Calculated values of minimum optical phonon frequency and transverse speed of sound are tabulated for 21 crystals of space group C2/m. The method is PET-OMat-S and the program UPET 0.3.1.

```
crystal        min. optical phonon at Γ (cm⁻¹)  transverse speed of sound (km/s)
Mo3Si4Ge2                                  150                               4.5
Al2NiRh                                    144                               2.7
ZrTi2N3                                    143                               4.7
Zr5TiN6                                    123                               4.3
Ni3Cu4                                     120                               2.8
Co2NiPt                                    115                               2.7
CrW7                                       111                               2.8
Nb2W3Mo2                                   110                               2.7
FePd3                                      105                               2.6
Hf6CN5                                     104                               3.3
Ni3Cu5Pt2                                   79                               2.4
TaNbRe2                                     76                               2.6
Ca2HfPtO6                                   70                               3.0
HfTi5W2C8                                   69                               4.6
Cr2PbAs2H2O10                               51                               2.9
ScTaPb2O6                                  −47                               2.8
MgCo2Sn2S2                                 −48                               2.4
HfNb2WO8                                   −65                               3.2
Ti5MoN6                                   −124                               4.9
YSc2Al3N6                                 −193                               5.1
ScAl2In2N5                                −213                               4.4
```

Compare Al2NiRh and ZrTi2N3: the minimum optical phonon frequency is 144 cm⁻¹ and 143 cm⁻¹, practically the same, but the transverse speed of sound is 2.7 km/s and 4.7 km/s. The minimum optical phonon frequency and the transverse speed of sound appear unrelated for these crystals. Crystals that contain titanium (4 of them) have an average transverse speed of sound of 4.6 km/s, and the others one of 3.1 km/s. Any negative number among the tabulated phonon frequencies represents an imaginary frequency. Hence the structure is not stable in this arrangement.